### Minimum direct gaps of crystals that contain antimony

The following table gathers 8 crystals that contain antimony, together with their minimum direct gaps as calculated at the rev-vdW-DF2 level in CP2K. The structures entering these calculations come from an earlier relaxation with PBE+D3(BJ). The mean atomic mass is included for comparison. It follows from the formula rather than from any calculation. Whether all of these crystals can be made is not something these calculations reveal, and some exist only on paper.

```
crystal,structure,mean atomic mass (u),minimum direct gap (eV)
SrSbSe3,R-3,89.3,1.568
Sc2Sb2Te3S3,Cm,81.2,0.952
Sb4Se3S3,Pmc2_1,82.0,0.935
ScSbTe3,R3m,109.9,0.617
ScSb3Te3Se3,R3m,103.0,0.342
BiSb3Te4Se2,Pm,124.3,0.277
BiSb3Te3Se3,R3m,119.4,0.273
Bi3SbTe3Se3,R3m,136.8,0.171
```

As a rule, though not without exceptions, the crystals whose mean atomic mass is higher are those whose minimum direct gap is smaller. You can see an exception in SrSbSe3 and Sc2Sb2Te3S3: SrSbSe3 has the higher mean atomic mass of the two, 89.3 u compared with 81.2 u, and still its minimum direct gap (1.568 eV) is larger than that of Sc2Sb2Te3S3 (0.952 eV).